### A table of Grüneisen parameter, elastic constant C33 and linear thermal expansion coefficient at 300 K for elemental crystals

The table below lists the Grüneisen parameter, elastic constant C33 and linear thermal expansion coefficient at 300 K of 6 elemental crystals, all calculated with PBE in VASP.

```
crystal  structure  Grüneisen parameter at 300 K  C33 (GPa)  linear thermal expansion at 300 K (×10⁻⁶/K)
Os             hcp                           2.2     825.42                                            5
Zr             hcp                           1.0     164.58                                            7
Ir             fcc                           2.5     586.75                                            7
Hf             hcp                           1.2     195.12                                            7
Pt             fcc                           2.6     306.54                                           10
Li             hcp                           0.8      32.31                                           37
```

Of all the crystals listed, Os has the highest elastic constant C33 (825.42 GPa) and Li the lowest elastic constant C33 (32.31 GPa). Where the elastic constant C33 is higher, the Grüneisen parameter is usually larger too. One pair that goes against it is Os and Pt. Although Os has the higher elastic constant C33, 825.42 GPa compared with 306.54 GPa, its Grüneisen parameter of 2.2 is smaller than the 2.6 of Pt.